The table lists electron affinity, minimum direct gap and surface energy for 7 films with (001) faces that contain selenium. All values were calculated at the PBEsol level with VASP.

| crystal | crystal structure | film | electron affinity (eV) | minimum direct gap (eV) | surface energy (J/m²) |
|---|---|---|---|---|---|
| InSe(001) | Pnnm | 4.1 Å | 4.21 | 1.29 | 0.143 |
| KHgSe(001) | C2/m | 7.2 Å | 2.41 | 1.13 | 0.150 |
| CsBSe3(001) | P2_1/c | 8.9 Å | 2.91 | 1.69 | 0.267 |
| SnSe(001) | rock salt | 8.9 Å | 3.90 | 0.19 | 0.292 |
| TaInSe2S2(001) | P2_1/c | 6.3 Å | 4.87 | 1.00 | 0.306 |
| Pb3TeSe2(001) | Immm | 19.8 Å | 4.25 | 0.18 | 0.447 |
| HfSe2(001) | P2_1/c | 9.7 Å | 4.35 | 1.02 | 0.744 |

Crystals with a larger electron affinity mostly have a higher surface energy as well. The tendency does not hold for InSe(001) compared with CsBSe3(001). InSe(001) has the larger electron affinity, 4.21 eV against 2.91 eV. Its surface energy of 0.143 J/m² is still lower than the 0.267 J/m² of CsBSe3(001). InSe(001) and Pb3TeSe2(001) have nearly the same electron affinity, 4.21 eV and 4.25 eV. Their surface energy differs clearly: 0.143 J/m² against 0.447 J/m².